We report the minimum direct gaps of 7 crystals of space group R3m. The values were obtained from r2SCAN calculations in Quantum ESPRESSO 7.5. Structural relaxation was carried out earlier with a separate method, PBE. The mean atomic mass follows from the formula alone and does not come from the calculations.

| crystal | minimum direct gap (eV) | mean atomic mass (u) |
|---|---|---|
| SrTiO3 | 3.171 | 36.7 |
| NaCu3SO | 2.103 | 43.6 |
| ZnS | 2.554 | 48.7 |
| CdS | 1.364 | 72.2 |
| KClO3 | 5.748 | 24.5 |
| RbClO3 | 5.843 | 33.8 |
| Mg2Zn2HgO5 | 0.335 | 46.0 |

In most cases, the crystals with the larger minimum direct gap have the lower mean atomic mass. A departure from this pattern appears for ZnS and NaCu3SO. The minimum direct gap is larger for ZnS (2.554 eV) than for NaCu3SO (2.103 eV), yet the mean atomic mass is higher for ZnS (48.7 u) than for NaCu3SO (43.6 u). Across the table, the minimum direct gap spans from 0.335 eV for Mg2Zn2HgO5 up to 5.843 eV for RbClO3.